I calculated the mean nearest-neighbour distance, formation energy and band gap of 16 crystals of space group Imm2 that contain oxygen with PBE. The program used was VASP. The results are collected in the table. Unlike the other values, the mean atomic mass is not a result of the calculations. It is taken from the formula.

| crystal | mean nearest-neighbour distance (Å) | mean atomic mass (u) | formation energy (eV/atom) | band gap (eV) |
|---|---|---|---|---|
| LiNO2 | 1.5205 | 13.24 | -0.9054 | 2.1 |
| ZnCd3O4 | 2.1795 | 58.33 | -1.0615 | 0.0 |
| TiAl2PbO6 | 1.9392 | 40.50 | -2.4388 | 1.3 |
| BaSrTi2O6 | 2.0612 | 41.67 | -3.1212 | 2.2 |
| Li4NbBi2SbO12 | 1.9439 | 42.62 | -1.4833 | 0.5 |
| Si3SnO8 | 1.8035 | 27.58 | -2.2597 | 3.0 |
| Mg2ZnHgO4 | 2.0686 | 47.32 | -1.6178 | 0.0 |
| BaCaRu2O6 | 2.1067 | 47.55 | -1.7515 | 0.0 |
| TiTa2MoO8 | 2.0084 | 52.81 | -2.5708 | 0.0 |
| NbCrO4 | 1.8842 | 34.82 | -2.2891 | 0.5 |
| NbInO4 | 1.9373 | 45.29 | -2.1968 | 3.5 |
| YAl2InO6 | 1.9630 | 35.37 | -2.7464 | 2.3 |
| NaNO2 | 1.5835 | 17.25 | -0.8961 | 2.5 |
| Na2In2SeO3 | 2.2607 | 50.32 | -1.2648 | 0.3 |
| Al2SnPbO6 | 1.9754 | 47.59 | -2.0359 | 0.7 |
| Cs2La2Sb2O | 2.8914 | 114.74 | -1.0711 | 0.0 |

Most crystals with a larger band gap show a smaller mean nearest-neighbour distance. This does not have to hold for every pair. Comparing BaSrTi2O6 and NbCrO4 shows an exception. The band gap is larger for BaSrTi2O6 (2.2 eV) than for NbCrO4 (0.5 eV). The mean nearest-neighbour distance, however, is larger for BaSrTi2O6 (2.0612 Å) than for NbCrO4 (1.8842 Å). NbInO4 and LiNO2 are another exception. NbInO4 has the larger band gap, with 3.5 eV against 2.1 eV. Still, its mean nearest-neighbour distance of 1.9373 Å is larger than the 1.5205 Å of LiNO2. With PBE, calculated band gaps usually come out smaller than measured values.